### Calculated elastic constant C11, elastic constant C44, density and bulk modulus of crystals that contain silver

This table holds the elastic constant C11, elastic constant C44, density and bulk modulus that I calculated for 8 crystals that contain silver. The calculations were done with PET-OMat-S in UPET.

```
crystal           C11 (GPa)  C44 (GPa)  density (g/cm³)  bulk modulus (GPa)
AgRu3 (I4/mmm)          331      128.6             11.7              240.09
TiAgRuW (P4mm)          267       91.5             11.2              147.07
AgMo3 (P4/mmm)          188       92.7             10.0              159.78
YAg3B (Pm-3m)           185       17.9              7.8               97.44
La3ScAg4 (Im-3m)         75       22.2              7.1               54.24
Ag3Se2 (P-42_1m)         68        8.7              6.7               53.11
MgAg (CsCl type)         79       47.3              5.9               62.21
AlInAg2Te4 (I-4)         51       20.4              5.4               38.79
```

The highest density in the table belongs to AgRu3 (11.7 g/cm³), the lowest to AlInAg2Te4 (5.4 g/cm³). On the whole, a higher elastic constant C11 goes with a higher density in this table. An exception is MgAg: its elastic constant C11 (79 GPa) is higher than that of La3ScAg4 (75 GPa), yet its density (5.9 g/cm³) is lower than that of La3ScAg4 (7.1 g/cm³).